### Isotopically pure lattice thermal conductivity at 300 K and lattice parameter a in crystals of space group Pm-3m that contain sulfur

I ran PBEsol calculations in VASP for 6 crystals of space group Pm-3m that contain sulfur, and the table collects the resulting isotopically pure lattice thermal conductivity at 300 K and lattice parameter a.

| crystal | lattice thermal conductivity at 300 K, single isotopes (W/(m K)) | a (Å) |
|---|---|---|
| Na8SeS3 | 3.49 | 6.56 |
| Li8Se3S | 7.69 | 5.87 |
| Na8Se3S | 3.29 | 6.69 |
| Li8SeS3 | 8.21 | 5.73 |
| CaMg3S4 | 8.14 | 5.32 |
| Mg4Se3S | 9.01 | 5.38 |

I see a general tendency for the isotopically pure lattice thermal conductivity at 300 K to be lower when the lattice parameter a is larger. It is a tendency, not a law. Li8SeS3 and CaMg3S4 break the pattern. With 5.73 Å, Li8SeS3 has the larger lattice parameter a (against 5.32 Å for CaMg3S4), while its isotopically pure lattice thermal conductivity at 300 K of 8.21 W/(m K) is higher than the 8.14 W/(m K) of CaMg3S4.